The table lists the maximum shift of a host atom and defect formation energy of 8 selenium interstitials in crystals that contain selenium, calculated with rev-vdW-DF2 in VASP.

| crystal | crystal structure | defect | max. shift of a host atom (Å) | defect formation energy (eV) |
|---|---|---|---|---|
| PtSe2 | CdI2 type | Se interstitial, +2.4% biaxial strain in the (0001) plane, cell of 28 atoms | 1.46 | 2.5 |
| PtSeS | P3m1 | Se interstitial, cell of 37 atoms | 1.37 | 1.7 |
| GeSb2Se4 | R3m | Se interstitial, cell of 29 atoms | 1.19 | 1.6 |
| SiSe2 | Ibam | Se interstitial, +1.5% biaxial strain in the (100) plane, cell of 37 atoms | 0.91 | 0.7 |
| MoTeSe | P6_3mc | Se interstitial, cell of 25 atoms | 0.37 | 3.2 |
| WMoTe3Se | P3m1 | Se interstitial, cell of 25 atoms | 0.36 | 3.0 |
| WTeSe | P-6m2 | Se interstitial, cell of 25 atoms | 0.34 | 3.4 |
| WMoSe4 | P-6m2 | Se interstitial, cell of 25 atoms | 0.34 | 3.8 |

- As a tendency, a higher defect formation energy goes with a smaller maximum shift of a host atom.
- For the Se interstitial in PtSe2 and the Se interstitial in SiSe2 the order is different: the Se interstitial in PtSe2 has the higher defect formation energy (2.5 eV versus 0.7 eV), while its maximum shift of a host atom (1.46 Å) is larger than that of the Se interstitial in SiSe2 (0.91 Å).
- Splitting the table, the 3 crystals that contain tungsten give a mean defect formation energy of 3.4 eV, and the rest give 1.9 eV.

The pure elements serve as the reservoir for exchanged atoms, and all defects are neutral.